The values in the table are not measured but calculated: band gap and volume per atom for 15 crystals that contain barium, obtained with AM05 in VASP 6.6.1.

```
crystal            structure  band gap (eV)  volume per atom (Å³)
Ba2HfNbO6             P4/mmm          0.000                 14.05
BaPbP                  P-6m2          0.000                 31.44
BaPbO2                  R-3m          0.000                 24.61
BaRuO3      cubic perovskite          0.000                 12.66
BaNaSnBiO6             F-43m          0.000                 14.26
BaMgGa                P4/nmm          0.000                 29.78
Ba2ZrNbO6             P4/mmm          0.000                 14.24
BaNaHfBiO6             F-43m          1.443                 14.20
Ba2ZrGeO6             P4/mmm          1.781                 13.36
BaHgO2                  R-3m          2.416                 24.26
K2BaGeO4                 I-4          2.944                 20.37
BaZr2GeO6               Pmm2          3.114                 14.40
BaSrZr2O6               Pmm2          3.236                 14.46
BaZrO3                I4/mcm          3.250                 14.65
Ba2ZrHfO6              Fm-3m          3.292                 14.57
```

- In this table, the volume per atom and the band gap show no clear relation.
- Compare Ba2ZrNbO6 with BaSrZr2O6. Their volumes per atom are almost equal, 14.24 Å³ and 14.46 Å³, while their band gaps differ clearly: 0.000 eV against 3.236 eV.
- Averaged over the 6 crystals that contain zirconium, the band gap is 2.446 eV, against 0.756 eV for the remaining crystals.